The table below lists the density, formation energy and Young's modulus of 14 crystals that contain rhodium, calculated with SevenNet-l3i5 in SevenNet.

```
crystal	structure	density (g/cm³)	formation energy (eV/atom)	Young's modulus (GPa)
Al12Ni2Rh6Ir3Ru	Fmm2	9.0	-0.9867	144
Al12Ni2Rh6IrRu3	Fmm2	8.1	-0.9564	168
Al3Ni2Rh	P-3m1	6.6	-0.8141	103
MnAl4NiRh2	Cmmm	6.7	-0.7933	139
NbRhIr2	P4/mmm	15.9	-0.5520	241
Al4CuRh	I422	5.0	-0.5195	61
AlCu2Rh	P4/mmm	8.2	-0.4221	125
TaCo2Rh	P4/mmm	12.7	-0.3355	162
Rh3OsB8	Amm2	8.8	-0.2662	296
Cr3Rh5	Amm2	10.4	-0.1434	171
Pd3Rh5W	Imm2	12.7	-0.0731	194
CoRhIr2	C2/m	16.6	0.0079	292
CoNi2Rh	C2/m	9.9	0.0741	263
Pd3Rh	Cu3Au type	11.6	0.0849	162
```

Crystals with a higher Young's modulus tend to have a higher density as well, although the trend is not perfect. The trend does not hold everywhere. Compare Rh3OsB8 and TaCo2Rh, with a Young's modulus of 296 GPa and 162 GPa respectively. Although Rh3OsB8 has the higher Young's modulus, its density of 8.8 g/cm³ is lower than the 12.7 g/cm³ found for TaCo2Rh. The same is true of Al12Ni2Rh6IrRu3 and Al12Ni2Rh6Ir3Ru. With a Young's modulus of 168 GPa, Al12Ni2Rh6IrRu3 sits above Al12Ni2Rh6Ir3Ru at 144 GPa, yet the density of Al12Ni2Rh6IrRu3 (8.1 g/cm³) is lower than that of Al12Ni2Rh6Ir3Ru (9.0 g/cm³). Rh3OsB8 and CoRhIr2 have nearly the same Young's modulus (296 GPa and 292 GPa), but clearly different values of density: 8.8 g/cm³ and 16.6 g/cm³.